# Electron affinity, band gap and mean nearest-neighbour distance of films that contain fluorine

Listed below are 13 films that contain fluorine, each with its electron affinity, band gap and mean nearest-neighbour distance, all calculated with r2SCAN as implemented in VASP.

| crystal | crystal structure | film | electron affinity (eV) | band gap (eV) | mean nearest-neighbour distance (Å) |
|---|---|---|---|---|---|
| LiF(110) | rock salt | 10.1 Å | 0.570 | 6.96 | 1.934 |
| SrZnAsF(100) | P4/nmm | 4.1 Å | 2.950 | 1.29 | 2.415 |
| PbF2(010) | Pnma | 3.9 Å | 1.846 | 5.27 | 2.293 |
| Na2CuF4(010) | P2_1/c | 13.8 Å | 3.822 | 1.65 | 2.004 |
| CsSbF6(11-20) | R-3 | 11.3 Å | 3.759 | 6.22 | 2.045 |
| Rb2SiF6(110) | Fm-3m | 9.2 Å | 0.888 | 7.63 | 1.968 |
| KAsF6(11-20) | R-3 | 11.1 Å | 3.746 | 6.34 | 1.876 |
| BeF2(10-11) | P6_222 | 6.6 Å | 2.140 | 7.69 | 1.504 |
| SrAgSF(100) | P4/nmm | 4.0 Å | 3.172 | 1.58 | 2.458 |
| LuF3(11-20) | P-3m1 | 7.7 Å | 1.611 | 6.90 | 2.144 |
| CaZnF4(001) | I4_1/a | 8.2 Å | 2.815 | 5.80 | 1.978 |
| Cs2PtF6(110) | Fm-3m | 12.7 Å | 4.023 | 2.91 | 2.209 |
| LaSeF(11-20) | P6_3/mmc | 8.4 Å | 2.731 | 2.47 | 2.573 |

As a rule, though with some exceptions, the crystals with a larger band gap are those with a smaller mean nearest-neighbour distance. PbF2(010) departs from this tendency. Its band gap is larger than that of Na2CuF4(010) (5.27 eV against 1.65 eV), yet its mean nearest-neighbour distance is larger (2.293 Å against 2.004 Å). A similar exception is presented by LuF3(11-20) and CaZnF4(001). Of the two, LuF3(11-20) has the larger band gap (6.90 eV and 5.80 eV, respectively), while its mean nearest-neighbour distance of 2.144 Å is nonetheless larger than the value of 1.978 Å obtained for CaZnF4(001). A similar band gap does not guarantee a similar mean nearest-neighbour distance: Rb2SiF6(110) and BeF2(10-11), at 7.63 eV and 7.69 eV, have a mean nearest-neighbour distance of 1.968 Å and 1.504 Å respectively. LaSeF(11-20) stands at the upper end of the range, with a mean nearest-neighbour distance of 2.573 Å, and BeF2(10-11) at the lower end, with 1.504 Å.